Exercise: mean nearest-neighbour distance, band gap and formation energy for a set of crystals that contain iron

We calculated the mean nearest-neighbour distance, band gap and formation energy for 6 crystals that contain iron with BLYP in SIESTA 5.4.2. The results are given in the table.

| crystal | mean nearest-neighbour distance (Å) | band gap (eV) | formation energy (eV/atom) |
|---|---|---|---|
| TaFePb2O6 (Fm-3m) | 2.1980 | 0.41 | -1.925 |
| MnFeCo2Ni2Pt2 (Pmmm) | 2.6187 | 0.00 | -0.161 |
| FeCoNiPt (Pmmm) | 2.6142 | 0.00 | -0.148 |
| Mn2FeSnO6 (R3) | 2.0211 | 0.00 | -1.539 |
| CrFe3O6 (R3) | 1.9500 | 0.40 | -1.687 |
| LiFeP (P4/nmm) | 2.3779 | 0.00 | -0.639 |

When the crystals were compared by mean nearest-neighbour distance and by formation energy, a larger mean nearest-neighbour distance was mostly matched by a higher formation energy. Comparing TaFePb2O6 with Mn2FeSnO6 gave a counterexample. The mean nearest-neighbour distance of TaFePb2O6, 2.1980 Å, was larger than that of Mn2FeSnO6, 2.0211 Å, whereas its formation energy, -1.925 eV/atom, was lower than the -1.539 eV/atom found for Mn2FeSnO6. Of all entries, MnFeCo2Ni2Pt2 had the largest mean nearest-neighbour distance (2.6187 Å) and CrFe3O6 the smallest mean nearest-neighbour distance (1.9500 Å).